**Table of substitution energy, change in volume per atom and maximum gap near the Fermi level for chlorine-doped crystals**

Calculations with PBE+D3(BJ) in VASP supplied the substitution energy, change in volume per atom and maximum gap near the Fermi level shown below for 13 chlorine-doped crystals.

```
crystal    crystal structure                                                                 defect  substitution energy (eV)  change in volume (%)  max. gap near the Fermi level (eV)
W4Se3S5                 P3m1                                             Cl-doped, cell of 36 atoms                     1.667                 0.111                                 0.4
MoSeS                   C2/m                                             Cl-doped, cell of 24 atoms                     1.257                -0.088                                 0.6
Mo2SeS3                P-3m1                                             Cl-doped, cell of 36 atoms                     1.147                -0.043                                 0.4
MoTeSe                P6_3mc     Cl-doped, +1% biaxial strain in the (0001) plane, cell of 24 atoms                     0.659                -0.214                                 0.4
Sb4Se3SI4                 Pm                                             Cl-doped, cell of 24 atoms                     0.302                 0.140                                 1.3
Sb2S3                   R-3m   Cl-doped, −0.5% biaxial strain in the (0001) plane, cell of 35 atoms                     0.236                 1.206                                 0.3
SbBr3                   C2/m                                             Cl-doped, cell of 32 atoms                    -0.125                -0.392                                 2.2
Bi4Te3S3                 R3m                                             Cl-doped, cell of 30 atoms                    -0.125                 0.903                                 0.3
Sn4SeS7                 P3m1                                             Cl-doped, cell of 36 atoms                    -0.143                 1.077                                 0.5
Sb2Te2S                  R3m                                             Cl-doped, cell of 35 atoms                    -0.200                 1.228                                 0.3
ZrS2               CdI2 type                                             Cl-doped, cell of 27 atoms                    -0.386                 0.057                                 0.8
HfSe2              CdI2 type  Cl-doped, −0.75% biaxial strain in the (0001) plane, cell of 27 atoms                    -0.623                 0.159                                 0.3
Sn5Se9S                 P3m1                                             Cl-doped, cell of 45 atoms                    -0.699                 0.362                                 0.3
```

There is a general tendency for the maximum gap near the Fermi level to be smaller in crystals with a larger change in volume per atom. The tendency does not hold for Cl-doped Sb4Se3SI4 and Cl-doped MoTeSe. With a change in volume per atom of 0.140 %, Cl-doped Sb4Se3SI4 exceeds Cl-doped MoTeSe (-0.214 %), while its maximum gap near the Fermi level of 1.3 eV is larger than the 0.4 eV of Cl-doped MoTeSe.

Cl-doped Sn4SeS7 and Cl-doped HfSe2 also depart from the tendency: Cl-doped Sn4SeS7 has the larger change in volume per atom (1.077 % against 0.159 %), yet its maximum gap near the Fermi level of 0.5 eV is larger than the 0.3 eV of Cl-doped HfSe2. Splitting the table gives a mean change in volume per atom of 0.495 % for the 10 crystals that contain sulfur and of -0.149 % for all others. Of the crystals listed, Cl-doped Sb2Te2S has the largest change in volume per atom, at 1.228 %, and Cl-doped SbBr3 the smallest, at -0.392 %. Only neutral defects are treated, and the energies refer to atoms exchanged with the pure elements.